# Calculated minimum direct gap, mean nearest-neighbour distance and maximum zone-centre phonon frequency without LO shift of crystals that contain carbon

For 10 crystals that contain carbon, the minimum direct gap, mean nearest-neighbour distance and maximum zone-centre phonon frequency without LO shift were computed with r2SCAN+D3(BJ) using the unnamed code, and the results are collected in the following table. Mean atomic masses were derived from the formulas and are not outputs of the calculations.

| crystal | structure | mean atomic mass (u) | minimum direct gap (eV) | mean nearest-neighbour distance (Å) | max. phonon at Γ, no LO shift (cm⁻¹) |
|---|---|---|---|---|---|
| H4C5 | P2_1/c | 7.12 | 3.335 | 1.12 | 3190 |
| H4C8N | P-1 | 8.78 | 1.605 | 1.17 | 3206 |
| H3C4S | P2_1/c | 10.39 | 2.800 | 1.20 | 3246 |
| FeC5O5 | C2/c | 17.81 | 3.908 | 1.20 | 2160 |
| H2C4SN | P2_1/c | 12.02 | 3.097 | 1.26 | 3225 |
| H2C11OF4 | P-1 | 12.56 | 2.147 | 1.28 | 3226 |
| H2C3S2 | P2_1/c | 14.60 | 1.410 | 1.31 | 3225 |
| H2C5S2BrN2 | P2_1/c | 19.51 | 1.415 | 1.35 | 3224 |
| CaMgC2O6 | R-3 | 18.44 | 6.257 | 1.47 | 1459 |
| CaCdC2O6 | R-3 | 27.25 | 5.114 | 1.49 | 1428 |

In general, the maximum zone-centre phonon frequency without LO shift is lower where the minimum direct gap is larger. This does not hold for H3C4S compared with H2C5S2BrN2. With a larger minimum direct gap, 2.800 eV versus 1.415 eV, H3C4S nonetheless has a higher maximum zone-centre phonon frequency without LO shift, 3246 cm⁻¹ versus 3224 cm⁻¹.

H2C4SN and H4C8N likewise depart from the tendency. The minimum direct gap of H2C4SN is larger (3.097 eV versus 1.605 eV), but its maximum zone-centre phonon frequency without LO shift of 3225 cm⁻¹ is higher than the 3206 cm⁻¹ obtained for H4C8N. Of the crystals listed, H3C4S has the highest maximum zone-centre phonon frequency without LO shift, 3246 cm⁻¹, and CaCdC2O6 has the lowest maximum zone-centre phonon frequency without LO shift, 1428 cm⁻¹. Separating the 7 crystals that contain hydrogen from the others gives mean maximum zone-centre phonon frequencies without LO shift of 3220 cm⁻¹ and 1682 cm⁻¹, respectively.